Results for crystals that contain magnesium: band gap, effective electron mass and volume per atom

This entry gives the calculated band gap, effective electron mass and volume per atom for 15 crystals that contain magnesium, obtained with PBEsol in VASP 6.6.1.

```
crystal      structure  band gap (eV)  electron mass (mₑ)  volume per atom (Å³)
MgZnAlGa3O8        R3m            3.1                0.28                  10.2
Mg3BeO4          I-42m            3.9                0.36                  10.5
Mg3H3N           Pm-3m            3.1                0.45                  10.5
Mg4SiGe3N8          P1            3.1                0.27                  11.5
Mg4GeSnO8         P3m1            2.6                0.36                  11.5
MgHf2CdO6       Pmn2_1            3.2                0.40                  11.7
Mg6CdHgF16        C2/m            3.3                0.90                  12.1
Mg3CdSn2O8        Imm2            2.0                0.26                  12.2
MgAg2SiO4          I-4            0.6                0.35                  12.8
Li4Mg4As3P       P-43m            1.2                0.29                  19.0
Mg3ZnSe4          R-3m            0.8                0.26                  19.8
Mg3CdSe2S2        Cmm2            2.1                0.20                  24.8
Na2Mg2SbAs        Pmma            1.0                0.14                  24.9
Mg3Zn3TeSe5       P31m            1.6                0.12                  25.2
Mg2TeS             R3m            1.4                0.22                  27.5
```

- Mg6CdHgF16 shows the largest effective electron mass in the table, at 0.90 mₑ, while Mg3Zn3TeSe5 shows the smallest effective electron mass, at 0.12 mₑ.
- The effective electron mass and the volume per atom mostly run in opposite directions: a larger effective electron mass usually comes with a smaller volume per atom.
- Mg6CdHgF16 runs against this trend. Its effective electron mass is larger than that of MgZnAlGa3O8 (0.90 mₑ against 0.28 mₑ), yet its volume per atom is larger (12.1 Å³ against 10.2 Å³).

PBEsol usually gives band gaps smaller than the measured values.